Listed below are the elastic constant C13, bulk modulus, Poisson's ratio and minimum optical phonon frequency of 16 crystals that contain hafnium, as calculated with PET-OMat-S+D3(BJ) in UPET 0.3.1.

```json
[
  {"crystal": "HfSiC2", "structure": "P3m1", "C13 (GPa)": 98.57, "bulk modulus (GPa)": 170.8, "Poisson's ratio": 0.3966, "min. optical phonon at Γ (cm⁻¹)": 34.4},
  {"crystal": "Hf3Si3N8", "structure": "R3", "C13 (GPa)": 94.88, "bulk modulus (GPa)": 154.2, "Poisson's ratio": 0.2749, "min. optical phonon at Γ (cm⁻¹)": 82.4},
  {"crystal": "Hf2AgIrSn2", "structure": "R3m", "C13 (GPa)": 85.92, "bulk modulus (GPa)": 123.9, "Poisson's ratio": 0.3188, "min. optical phonon at Γ (cm⁻¹)": 67.5},
  {"crystal": "Hf3Si3N8", "structure": "P-6", "C13 (GPa)": 81.08, "bulk modulus (GPa)": 142.8, "Poisson's ratio": 0.3718, "min. optical phonon at Γ (cm⁻¹)": -147.3},
  {"crystal": "BaHfFe2O6", "structure": "R3", "C13 (GPa)": 67.26, "bulk modulus (GPa)": 128.2, "Poisson's ratio": 0.2949, "min. optical phonon at Γ (cm⁻¹)": 117.0},
  {"crystal": "HfO2", "structure": "P4_2/nmc", "C13 (GPa)": 57.57, "bulk modulus (GPa)": 186.7, "Poisson's ratio": 0.3296, "min. optical phonon at Γ (cm⁻¹)": 77.9},
  {"crystal": "ZrHfSnSe6", "structure": "P312", "C13 (GPa)": 15.32, "bulk modulus (GPa)": 38.0, "Poisson's ratio": 0.2599, "min. optical phonon at Γ (cm⁻¹)": 40.9},
  {"crystal": "Zr3HfSe8", "structure": "P-3m1", "C13 (GPa)": 14.14, "bulk modulus (GPa)": 41.2, "Poisson's ratio": 0.2140, "min. optical phonon at Γ (cm⁻¹)": 65.8},
  {"crystal": "Hf2BrN2Cl", "structure": "R3m", "C13 (GPa)": 11.89, "bulk modulus (GPa)": 48.4, "Poisson's ratio": 0.3546, "min. optical phonon at Γ (cm⁻¹)": 87.0},
  {"crystal": "Hf5Se2S8", "structure": "P-3m1", "C13 (GPa)": 11.57, "bulk modulus (GPa)": 41.2, "Poisson's ratio": 0.2203, "min. optical phonon at Γ (cm⁻¹)": 15.5},
  {"crystal": "HfTiS4", "structure": "P-3m1", "C13 (GPa)": 11.52, "bulk modulus (GPa)": 42.1, "Poisson's ratio": 0.2176, "min. optical phonon at Γ (cm⁻¹)": 29.3},
  {"crystal": "Hf2Se3S", "structure": "P3m1", "C13 (GPa)": 11.51, "bulk modulus (GPa)": 39.9, "Poisson's ratio": 0.2160, "min. optical phonon at Γ (cm⁻¹)": 25.7},
  {"crystal": "HfSe2", "structure": "CdI2 type", "C13 (GPa)": 11.31, "bulk modulus (GPa)": 39.8, "Poisson's ratio": 0.2084, "min. optical phonon at Γ (cm⁻¹)": 88.3},
  {"crystal": "ZrHf2Se2S4", "structure": "P3m1", "C13 (GPa)": 11.04, "bulk modulus (GPa)": 41.1, "Poisson's ratio": 0.2214, "min. optical phonon at Γ (cm⁻¹)": 23.0},
  {"crystal": "Zr2HfSeS5", "structure": "P3m1", "C13 (GPa)": 10.67, "bulk modulus (GPa)": 41.1, "Poisson's ratio": 0.2220, "min. optical phonon at Γ (cm⁻¹)": 26.1},
  {"crystal": "Hf3SeS5", "structure": "R3", "C13 (GPa)": 7.61, "bulk modulus (GPa)": 37.8, "Poisson's ratio": 0.2229, "min. optical phonon at Γ (cm⁻¹)": 53.0}
]
```

When the crystals are compared by minimum optical phonon frequency, no consistent pattern in the elastic constant C13 emerges. The highest minimum optical phonon frequency in the table is found for BaHfFe2O6 (117.0 cm⁻¹), and the lowest minimum optical phonon frequency for Hf3Si3N8 (P-6) (-147.3 cm⁻¹). Where a negative frequency appears in the table, an imaginary mode is indicated, and the structure cannot be regarded as stable in this form.